Table of shear modulus, formation energy, bulk modulus and lattice parameter a for crystals of space group P31m

This update covers 9 crystals of space group P31m, with the shear modulus, formation energy, bulk modulus and lattice parameter a of each calculated with PET-MAD-S 1.6+D3(BJ) in UPET 0.3.1.

\begin{tabular}{lrrrr}
\hline
crystal & shear modulus (GPa) & formation energy (eV/atom) & bulk modulus (GPa) & a (Å) \\
\hline
Zn3Si2GeN6 & 100.56 & -0.5666 & 181.4 & 5.3194 \\
Al5GaN6 & 124.69 & -1.5316 & 197.7 & 5.3839 \\
Si2GePb3C6 & 83.50 & 0.9011 & 128.9 & 5.8983 \\
SiGe2Pb3C6 & 82.34 & 0.9777 & 125.3 & 5.9484 \\
GeSn2Se3S3 & 18.51 & -0.4037 & 36.4 & 6.3490 \\
Ga12Te9SeS2 & 17.67 & -0.4865 & 27.8 & 6.8714 \\
Al2GaIn9Te3Se9 & 16.09 & -0.6032 & 27.9 & 6.9592 \\
Al3Ga3Sb3AsP2 & 35.38 & -0.3520 & 65.3 & 7.0750 \\
Mg3Cd3TeS5 & 17.25 & -1.1989 & 56.5 & 7.1781 \\
\hline
\end{tabular}

At the top end of the formation energy column is SiGe2Pb3C6 (0.9777 eV/atom), and at the bottom end is Al5GaN6 (-1.5316 eV/atom). Knowing the formation energy of a crystal in this table tells us little about its shear modulus. The mean formation energy is 0.4374 eV/atom among the 3 crystals that contain silicon and -0.7627 eV/atom among those that don't. Keep in mind that these results say nothing about whether every crystal here can actually be made. Some exist only on paper.